**Properties of crystals of two elements: net spin moment per atom, density and mean nearest-neighbour distance**

The table below lists the net spin moment per atom, density and mean nearest-neighbour distance of 6 crystals of two elements, calculated with LDA in SIESTA 5.4.2.

```
crystal  structure  net moment per atom (μB)  density (g/cm³)  mean nearest-neighbour distance (Å)
VO2       P4_2/mnm                       0.3             4.89                                 1.89
VSe2        rutile                       0.0             5.86                                 2.41
CoSi     CsCl type                       0.1             7.09                                 2.37
CoAg       WC type                       0.8            10.37                                 2.65
Ag4Ru         I4/m                       0.0            11.36                                 2.78
CoIr        P4/mmm                       0.3            17.57                                 2.54
```

- There is a general tendency for the mean nearest-neighbour distance to be larger when the density is higher.
- Against this tendency, the mean nearest-neighbour distance of CoSi is smaller than that of VSe2, 2.37 Å as opposed to 2.41 Å, even though CoSi has the higher density of the two (7.09 g/cm³ as opposed to 5.86 g/cm³).
- Averaged over the 3 crystals that contain cobalt, the density is 11.68 g/cm³. The remaining crystals give a mean of 7.37 g/cm³.
- Among these crystals, CoIr shows the highest density (17.57 g/cm³), while VO2 shows the lowest (4.89 g/cm³).